The table below lists 6 crystals that contain indium together with their effective hole mass, effective electron mass and band gap, all of which were calculated with SCAN in GPAW. Before these calculations, the crystal structures had been relaxed with a different method, namely r2SCAN+D3(BJ).

<table>
<tr><th>crystal</th><th>hole mass (mₑ)</th><th>electron mass (mₑ)</th><th>band gap (eV)</th></tr>
<tr><td>GaInS2 (R3m)</td><td>0.382</td><td>0.19</td><td>1.4</td></tr>
<tr><td>In2SeS (Cm)</td><td>0.370</td><td>0.28</td><td>1.4</td></tr>
<tr><td>GaIn3Te2S2 (P3m1)</td><td>0.343</td><td>0.14</td><td>0.8</td></tr>
<tr><td>GaIn3Se2S2 (P3m1)</td><td>0.299</td><td>0.14</td><td>1.0</td></tr>
<tr><td>GaIn3TeSeS2 (P3m1)</td><td>0.279</td><td>0.15</td><td>0.9</td></tr>
<tr><td>InTe (P-6m2)</td><td>0.148</td><td>0.08</td><td>0.5</td></tr>
</table>

If we order the crystals by effective electron mass, we see that those with a larger effective electron mass mostly also have a larger band gap, though not in every case. Compare GaIn3TeSeS2 with GaIn3Se2S2: GaIn3TeSeS2 has the larger effective electron mass, 0.15 mₑ against 0.14 mₑ, while its band gap of 0.9 eV is smaller than the 1.0 eV of GaIn3Se2S2. The effective electron mass ranges from 0.08 mₑ for InTe up to 0.28 mₑ for In2SeS, so these two crystals mark the smallest and the largest effective electron mass in the table.